This table contains calculated values of the volume per atom and Poisson's ratio for 6 crystals that contain silicon. The calculations were made with r2SCAN in VASP 6.6.1.

\begin{tabular}{lrr}
\hline
crystal & volume per atom (Å³) & Poisson's ratio \\
\hline
Si3GeC2 (Cmc2\_1) & 13.19 & 0.180 \\
AlSiCN (P3m1) & 10.37 & 0.207 \\
Sc3AlSi (Pm-3m) & 24.57 & 0.217 \\
Ga2SiSe (I-42d) & 23.16 & 0.252 \\
Co3PtSi4 (R3) & 11.48 & 0.334 \\
NiIr3Si8 (Pm-3m) & 14.66 & 0.391 \\
\hline
\end{tabular}

No clear relation between the volume per atom and the Poisson's ratio is seen in this table. A volume per atom of 24.57 Å³ is calculated for Sc3AlSi, the largest value in the table. The smallest, 10.37 Å³, belongs to AlSiCN.